### Effective electron mass and formation energy of crystals of space group Cm

Below are 10 crystals of space group Cm. For each one the table gives the effective electron mass and formation energy, as calculated with PBE in VASP.

| crystal | electron mass (mₑ) | formation energy (eV/atom) |
|---|---|---|
| CsK3Se6 | 0.54 | −0.8106 |
| Al8In2Sb2As3P5 | 0.36 | −0.3927 |
| Al8In2SbAs4P5 | 0.35 | −0.4342 |
| Na2Sb2TeS3 | 0.22 | −0.5805 |
| Si2Ge3C5 | 0.34 | 0.2862 |
| Mg6Se5S | 0.20 | −1.2788 |
| Al2Ga2GeO8 | 0.32 | −2.2449 |
| AlGaIn4As2P4 | 0.04 | −0.3014 |
| Al4GaIn2As6P | 0.07 | −0.3970 |
| Zn3Hg2PbSe6 | 0.26 | −0.4506 |

At the top end of the formation energy range sits Si2Ge3C5 with 0.2862 eV/atom, and at the bottom end sits Al2Ga2GeO8 with −2.2449 eV/atom. In this table, effective electron mass and formation energy show no clear relation to each other.